What follows is a table of density and mean nearest-neighbour distance for 18 crystals of three elements, computed with VASP at the r2SCAN level. The column with the mean atomic mass is taken from the formula of each crystal rather than from the calculations.

| crystal | structure | density (g/cm³) | mean nearest-neighbour distance (Å) | mean atomic mass (u) |
|---|---|---|---|---|
| B2CS | I-42d | 3.1 | 1.73 | 16.42 |
| Cs2MnS2 | Ibam | 3.8 | 2.90 | 76.98 |
| HfGeO4 | P321 | 4.1 | 1.82 | 52.52 |
| TiWO5 | I4mm | 4.2 | 1.85 | 44.53 |
| Na6PbO5 | I4mm | 4.3 | 2.24 | 35.43 |
| Cd2TeS | Cm | 5.3 | 2.62 | 96.12 |
| Ga6SbAs5 | P31m | 5.3 | 2.47 | 76.23 |
| Ge2Sn3C3 | R3m | 6.3 | 2.17 | 67.18 |
| Cd4SnSe5 | R-3m | 6.7 | 2.86 | 96.32 |
| Zr3NbN4 | Imma | 7.5 | 2.25 | 52.83 |
| Hg5SeS4 | I-4m2 | 7.5 | 2.58 | 121.02 |
| LiLuO2 | I4_1/amd | 7.5 | 2.20 | 53.48 |
| SiGePb4 | P4/mmm | 8.6 | 3.07 | 154.92 |
| Gd3InN | Pm-3m | 8.6 | 2.64 | 120.12 |
| Cu2AuSn3 | P6_3/mmc | 9.4 | 2.63 | 113.37 |
| CuPd3Sn2 | Immm | 10.1 | 2.68 | 103.37 |
| AuSn2Pb2 | Ccc2 | 10.3 | 2.93 | 169.76 |
| HfTa3C2 | C2/m | 14.4 | 2.21 | 124.23 |

Among the crystals listed, the largest mean nearest-neighbour distance belongs to SiGePb4 (3.07 Å) and the smallest mean nearest-neighbour distance to B2CS (1.73 Å). In general, the mean atomic mass follows the mean nearest-neighbour distance: where the mean nearest-neighbour distance is larger, the mean atomic mass is usually higher too. Set against HfTa3C2, Cs2MnS2 breaks the pattern: with 2.90 Å its mean nearest-neighbour distance is larger than the 2.21 Å of HfTa3C2, but with 76.98 u its mean atomic mass is lower than the 124.23 u of HfTa3C2.